### Calculated longitudinal speed of sound, estimated Vickers hardness and mean nearest-neighbour distance for crystals of space group P-43m

The table gives longitudinal speed of sound, estimated Vickers hardness and mean nearest-neighbour distance of 11 crystals of space group P-43m. These are calculated values, obtained with MACE-MPA-0 in MACE.

```
crystal,longitudinal speed of sound (km/s),estimated Vickers hardness (GPa),mean nearest-neighbour distance (Å)
B4PN3,10.6,15.52,1.6857
InB3N4,8.4,14.97,1.7164
B4AsP3,9.3,15.19,1.9839
Si7C,7.3,5.91,2.1245
In4PN3,5.1,5.63,2.2440
Si7Ge,7.4,7.17,2.3758
Ga4As3P,5.0,5.80,2.4301
SiGe7,5.2,6.53,2.4384
Al4Sb3P,5.0,4.35,2.5214
In4SbP3,4.3,3.51,2.6371
In4Sb3As,3.5,2.69,2.7714
```

The longitudinal speed of sound ranges from 3.5 km/s for In4Sb3As to 10.6 km/s for B4PN3. Sorting by longitudinal speed of sound roughly sorts by estimated Vickers hardness too. A higher longitudinal speed of sound mostly means a higher estimated Vickers hardness. Si7C and SiGe7 do not fit. With 7.3 km/s against 5.2 km/s, Si7C has the higher longitudinal speed of sound. Its estimated Vickers hardness, 5.91 GPa, is nonetheless lower than that of SiGe7, 6.53 GPa.